The mean nearest-neighbour distance, density and density of states near the Fermi level of 6 crystals that contain carbon were calculated with HISS+SOC by means of the unnamed code. The values are reported in the table below. The column of mean atomic masses is derived from the formulae and does not depend on the calculations.

```
crystal  structure  mean nearest-neighbour distance (Å)  density (g/cm³)  mean atomic mass (u)  DOS within 0.2 eV of the Fermi level (states/eV per atom)
TiTaAlC     P6_3mc                               2.2945              8.1                    67                                                        0.3
NbV2C         Cmcm                               2.2250              7.4                    52                                                        0.3
TiV2C         Cmcm                               2.1935              6.0                    40                                                        0.4
Nb6CN2       P-31m                               2.1514              8.3                    66                                                        0.3
Ta6CN2       P-31m                               2.1484             15.7                   125                                                        0.2
V6CN2        P-31m                               1.9663              6.3                    38                                                        0.3
```

Crystals with a higher mean atomic mass tend to have a higher density as well. The tendency does not hold for TiTaAlC and Nb6CN2. Here TiTaAlC has the higher mean atomic mass (67 u, against 66 u for Nb6CN2), but its density, 8.1 g/cm³, is lower than the 8.3 g/cm³ found for Nb6CN2. Of all entries, the density of Ta6CN2 is the highest, with 15.7 g/cm³. The density of TiV2C is the lowest, with 6.0 g/cm³. When the 3 crystals that contain vanadium are taken separately, their densities average 6.6 g/cm³. The other crystals average 10.7 g/cm³.